Here are 19 sheets that contain tungsten with their mean nearest-neighbour distance and density of states near the Fermi level, calculated with rev-vdW-DF2 using VASP 6.6.1.

| crystal | form | mean nearest-neighbour distance (Å) | DOS within 0.2 eV of the Fermi level (states/eV per atom) |
|---|---|---|---|
| NbWTe2S2 | 2 layers | 2.5358 | 0.745 |
| NbWTe4 | 2 layers | 2.7450 | 0.592 |
| ReWMo2S8 | single layer | 2.4044 | 0.577 |
| NbWSe4 | 2 layers | 2.5562 | 0.561 |
| Zr2TiWSe8 | single layer | 2.5924 | 0.553 |
| ReWMoS6 | single layer | 2.3920 | 0.532 |
| VWS4 | single layer | 2.3666 | 0.531 |
| ReWS4 | 2 layers | 2.3989 | 0.473 |
| TaWS4 | single layer | 2.4316 | 0.462 |
| VWMoS6 | 2 layers | 2.3777 | 0.425 |
| CrWSn2S8 | single layer | 2.2921 | 0.420 |
| NbW3Se4S4 | 2 layers | 2.4632 | 0.393 |
| ReWO6 | single layer | 1.8172 | 0.367 |
| NbW3S8 | single layer | 2.4211 | 0.354 |
| NbW3SeS7 | 2 layers | 2.4287 | 0.333 |
| TaWMo2S8 | single layer | 2.4144 | 0.299 |
| W2Mo2Te7S | single layer | 2.6718 | 0.259 |
| W2Te3S | 2 layers | 2.5724 | 0.207 |
| WMoTe4 | 2 layers | 2.7309 | 0.205 |

Of all the crystals here, NbWTe2S2 has the highest density of states near the Fermi level (0.745 states/eV per atom) and WMoTe4 the lowest (0.205 states/eV per atom). I can't see any clear relation between the mean nearest-neighbour distance and the density of states near the Fermi level in this table.